For 13 crystals that contain tin, the formation energy, mean nearest-neighbour distance and density were computed at the SevenNet-l3i5 level in SevenNet 0.13.0 and are listed here.

| crystal | structure | formation energy (eV/atom) | mean nearest-neighbour distance (Å) | density (g/cm³) |
|---|---|---|---|---|
| TiPd2Sn | Heusler | −0.62 | 2.803 | 9.3 |
| Ni2Cu3AgSn2 | Pmm2 | −0.02 | 2.663 | 9.2 |
| CoNi3Cu2Sn6 | P-3m1 | −0.14 | 2.561 | 8.4 |
| SnPb3S4 | Cmmm | −0.51 | 2.971 | 6.8 |
| GeSn | NiAs type | 0.20 | 2.929 | 6.3 |
| Sn3Te2S | P-3m1 | −0.32 | 3.066 | 6.0 |
| GeSn2C | P3m1 | 0.60 | 2.384 | 5.9 |
| ZnSnAs2 | P-4m2 | −0.19 | 2.542 | 5.2 |
| Ga2SnO4 | Ama2 | −1.66 | 1.899 | 4.9 |
| CaTi2SnO6 | Fm-3m | −2.62 | 2.121 | 4.8 |
| MgTiSnO5 | Cmc2_1 | −2.41 | 1.964 | 4.5 |
| Si7Ge3Sn2 | Cm | 0.09 | 2.432 | 3.9 |
| GeSnO4 | I-4 | −1.47 | 1.800 | 3.5 |

The mean nearest-neighbour distance ranged from 1.800 Å for GeSnO4 to 3.066 Å for Sn3Te2S. Crystals with a higher density mostly had a larger mean nearest-neighbour distance as well, though not in every case. Ni2Cu3AgSn2 and Sn3Te2S went against the tendency. The density was higher for Ni2Cu3AgSn2 (9.2 g/cm³) than for Sn3Te2S (6.0 g/cm³), while the mean nearest-neighbour distance of Ni2Cu3AgSn2 (2.663 Å) was smaller than that of Sn3Te2S (3.066 Å). Sn3Te2S and GeSn2C had nearly the same density (6.0 g/cm³ and 5.9 g/cm³) but clearly different mean nearest-neighbour distances (3.066 Å and 2.384 Å).

Calculations of this kind do not show whether all of these crystals can be made, and some of them exist only on paper.